Films with (001) faces: density of states near the Fermi level and work function

The table holds calculated density of states near the Fermi level and work function. It covers 14 films with (001) faces. The method is PBE, and the program is Quantum ESPRESSO. The structures used here come from an earlier relaxation with PBEsol.

| crystal | crystal structure | film | DOS within 0.2 eV of the Fermi level (states/eV per atom) | work function (eV) |
|---|---|---|---|---|
| Co4Pt2Rh3(001) | – | 12 Å, Pt at the surface | 1.39 | 5.3 |
| CoPtSi2(001) | P2_1 | 14.1 Å | 0.34 | 5.0 |
| Co2P(001) | Pnma | 13.1 Å | 1.18 | 4.9 |
| Cu(001) | fcc | 3.6 Å | 0.34 | 4.7 |
| CuAuSn(001) | – | 13 Å, Sn at the surface | 0.41 | 4.5 |
| NiSi(001) | – | 11 Å, Ni at the surface | 0.39 | 4.4 |
| MgNb2O5(001) | Cmcm | 14.7 Å | 0.27 | 4.3 |
| Ag(001) | fcc | 8.1 Å | 0.28 | 4.2 |
| Mo(001) | bcc | 4.7 Å | 2.18 | 4.1 |
| Al2Cu(001) | Immm | 12.4 Å | 0.31 | 4.0 |
| TiPt(001) | Pmma | 19.3 Å | 1.00 | 3.8 |
| Ta(001) | bcc | 13.1 Å | 0.96 | 3.8 |
| Ta2NbC3(001) | I4/mmm | 13.3 Å | 0.30 | 3.7 |
| TiN(001) | rock salt | 16.8 Å | 0.41 | 2.9 |

Knowing the density of states near the Fermi level of a crystal here says little about its work function. The density of states near the Fermi level ranges from 0.27 states/eV per atom for MgNb2O5(001) to 2.18 states/eV per atom for Mo(001).